### Density of states near the Fermi level and Fermi velocity of crystals that contain selenium

The numbers in this table are calculated, not measured: density of states near the Fermi level and Fermi velocity for 9 crystals that contain selenium, from HSE06 runs in the unnamed code. All geometries had been relaxed with r2SCAN before this step. Mean atomic mass is worked out from the formula, not computed in the runs.

| crystal | DOS within 0.2 eV of the Fermi level (states/eV per atom) | mean Fermi velocity (×10⁵ m/s) | mean atomic mass (u) |
|---|---|---|---|
| Sc2AsSe (R-3m) | 0.34 | 6.78 | 61.0 |
| TiSe (NiAs type) | 0.44 | 3.20 | 63.4 |
| GaSe (rock salt) | 0.39 | 10.05 | 74.3 |
| HgSe (rock salt) | 0.43 | 6.15 | 139.8 |
| GaSe (zinc blende) | 0.65 | 4.68 | 74.3 |
| Sc2PSe (R-3m) | 0.32 | 6.71 | 50.0 |
| GaSe (P6_3/mmc) | 0.27 | 7.16 | 74.3 |
| Sc2TeSe (R-3m) | 0.43 | 3.89 | 74.1 |
| Sc2SeS (R-3m) | 0.38 | 4.86 | 50.2 |

GaSe (rock salt) comes out with the highest Fermi velocity, 10.05 ×10⁵ m/s. The lowest Fermi velocity belongs to TiSe, at 3.20 ×10⁵ m/s. Roughly speaking, density of states near the Fermi level runs against Fermi velocity: a higher Fermi velocity mostly goes with a lower density of states near the Fermi level. Not every pair follows it. For GaSe (rock salt) the Fermi velocity is 10.05 ×10⁵ m/s and for Sc2PSe it is 6.71 ×10⁵ m/s, but the density of states near the Fermi level of GaSe (rock salt) (0.39 states/eV per atom) is higher than that of Sc2PSe (0.32 states/eV per atom). On average, the Fermi velocity is 7.30 ×10⁵ m/s for the 3 crystals that contain gallium and 5.27 ×10⁵ m/s for the others.